Here are 9 crystals of space group P4/nmm, with their elastic constant C11 and density as calculated with r2SCAN using the unnamed code.

```
crystal     C11 (GPa)  density (g/cm³)
NaMgSb             69             3.41
NaMgP              93             2.04
ThSbTe            108             8.80
MoO3              297             4.20
ZrCoP2            299             6.17
BaSrHfTiO6        323             6.80
HfTiC2            498             9.11
TaVN              531            11.81
HfTaC2            571            13.56
```

As a rule, elastic constant C11 and density rise together in this table. The tendency has exceptions, among them ZrCoP2 and ThSbTe. Although the elastic constant C11 of ZrCoP2 is higher, at 299 GPa against 108 GPa, its density is lower: 6.17 g/cm³ against 8.80 g/cm³. HfTaC2 tops the list for density with 13.56 g/cm³, while NaMgP comes last with 2.04 g/cm³. For density, the 3 crystals that contain hafnium average 9.82 g/cm³, against 6.07 g/cm³ for the others.